Maximum atomic spin moment, gap between filled and empty levels and substitution energy across a set of point defects in crystals that contain lanthanum

We calculated the maximum atomic spin moment, gap between filled and empty levels and substitution energy of 10 point defects in crystals that contain lanthanum with PBEsol, running the calculations in the unnamed code. The table gathers the results.

```json
[
  {"crystal": "LaSc2RuO6", "crystal structure": "R3", "defect": "Sn-doped, cell of 40 atoms", "max. spin moment of an atom (μB)": 0.403, "gap between filled and empty levels (eV)": 0.00, "substitution energy (eV)": -2.6},
  {"crystal": "La2MgGeO6", "crystal structure": "R-3", "defect": "Al-doped, cell of 40 atoms", "max. spin moment of an atom (μB)": 0.054, "gap between filled and empty levels (eV)": 0.00, "substitution energy (eV)": -1.2},
  {"crystal": "BaLa2PdO5", "crystal structure": "P4/mbm", "defect": "In-doped, cell of 36 atoms", "max. spin moment of an atom (μB)": 0.217, "gap between filled and empty levels (eV)": 0.00, "substitution energy (eV)": 1.3},
  {"crystal": "LaAsO4", "crystal structure": "I4_1/a", "defect": "Sn-doped, cell of 24 atoms", "max. spin moment of an atom (μB)": 0.111, "gap between filled and empty levels (eV)": 0.00, "substitution energy (eV)": 2.1},
  {"crystal": "Ba2LaNbO6", "crystal structure": "C2/m", "defect": "Sr-doped, cell of 40 atoms", "max. spin moment of an atom (μB)": 0.065, "gap between filled and empty levels (eV)": 0.00, "substitution energy (eV)": 3.5},
  {"crystal": "LiLa2FeO6", "crystal structure": "R-3", "defect": "S-doped, cell of 40 atoms", "max. spin moment of an atom (μB)": 2.226, "gap between filled and empty levels (eV)": 0.39, "substitution energy (eV)": 3.6},
  {"crystal": "La2Si2O7", "crystal structure": "P2_1/m", "defect": "Cl-doped, cell of 44 atoms", "max. spin moment of an atom (μB)": 0.103, "gap between filled and empty levels (eV)": 0.05, "substitution energy (eV)": 5.5},
  {"crystal": "LaAlO3", "crystal structure": "R-3c", "defect": "V-doped, cell of 40 atoms", "max. spin moment of an atom (μB)": 1.571, "gap between filled and empty levels (eV)": 1.20, "substitution energy (eV)": 5.6},
  {"crystal": "La2Ti2O7", "crystal structure": "Cmc2_1", "defect": "Fe-doped, cell of 44 atoms", "max. spin moment of an atom (μB)": 2.744, "gap between filled and empty levels (eV)": 0.51, "substitution energy (eV)": 6.2},
  {"crystal": "LaNbO4", "crystal structure": "I4_1/a", "defect": "Ru-doped, cell of 48 atoms", "max. spin moment of an atom (μB)": 0.479, "gap between filled and empty levels (eV)": 0.02, "substitution energy (eV)": 7.8}
]
```

As a rough rule, crystals with a higher substitution energy also tend to have a larger gap between filled and empty levels. Ru-doped LaNbO4 and S-doped LiLa2FeO6 run against this tendency. Ru-doped LaNbO4 has the higher substitution energy of the two (7.8 eV and 3.6 eV), while its gap between filled and empty levels is smaller (0.02 eV and 0.39 eV). The highest substitution energy belongs to Ru-doped LaNbO4 (7.8 eV), the lowest to Sn-doped LaSc2RuO6 (-2.6 eV). We treat the defects as neutral, and their energies are given for atoms exchanged with the pure elements.